## Calculated values of maximum shift of a host atom and outward shift of the neighbours: point defects in crystals that contain aluminium

The table lists the maximum shift of a host atom and outward shift of the neighbours of 18 point defects in crystals that contain aluminium, calculated with EAM in LAMMPS 22 Jul 2025.

| crystal | crystal structure | defect | max. shift of a host atom (Å) | mean outward shift of neighbours (Å) |
|---|---|---|---|---|
| Al3CoNi2 | Cmmm | Ni vacancy, cell of 23 atoms | 0.081 | −0.06 |
| MgAl2 | Cmmm | Al vacancy (site 3 of 3), cell of 35 atoms | 0.199 | −0.05 |
| Al7Ni | C2/m | Al vacancy (next to 11 Al and 1 Ni), cell of 31 atoms | 0.176 | −0.05 |
| Al5Ni2 | P6_3/mmc | Ni vacancy (9-fold site), cell of 27 atoms | 0.114 | −0.05 |
| AlAg | P3m1 | Ag vacancy (site 3 of 4), cell of 31 atoms | 0.104 | −0.04 |
| AlCo | CsCl type | Co vacancy, cell of 31 atoms | 0.039 | −0.04 |
| Al | hcp | Al vacancy, −2.4% biaxial strain in the (0001) plane, cell of 35 atoms | 0.048 | −0.04 |
| AlCu | R-3m | Cu-on-Al antisite, cell of 36 atoms | 0.040 | −0.03 |
| Al2Cu | I4/mcm | Cu-on-Al antisite, cell of 24 atoms | 0.203 | −0.02 |
| AlCu3 | P4/mmm | Cu-on-Al antisite, cell of 32 atoms | 0.017 | −0.02 |
| TiAl | P4/mmm | Al vacancy, cell of 31 atoms | 0.018 | −0.01 |
| Al6Ag | C2/m | Al-on-Ag antisite, cell of 28 atoms | 0.015 | −0.01 |
| Al3Ni | Cmmm | Ni vacancy, cell of 47 atoms | 0.053 | 0.02 |
| Al5Co2 | P6_3/mmc | Co vacancy (12-fold site), cell of 27 atoms | 0.352 | 0.02 |
| Al5Co | P2/m | Al-on-Co antisite, +2% biaxial strain in the (001) plane, cell of 24 atoms | 0.065 | 0.05 |
| Al5Ni | Cmmm | Al-on-Ni antisite, cell of 36 atoms | 0.092 | 0.07 |
| AlNi | CsCl type | Al-on-Ni antisite, cell of 32 atoms | 0.088 | 0.09 |
| Al2Co | CdI2 type | Al-on-Co antisite, cell of 27 atoms | 0.148 | 0.15 |

In terms of outward shift of the neighbours, the Al-on-Co antisite in Al2Co comes top with 0.15 Å and the Ni vacancy in Al3CoNi2 bottom with −0.06 Å. Within this set, the outward shift of the neighbours and the maximum shift of a host atom vary largely independently of each other.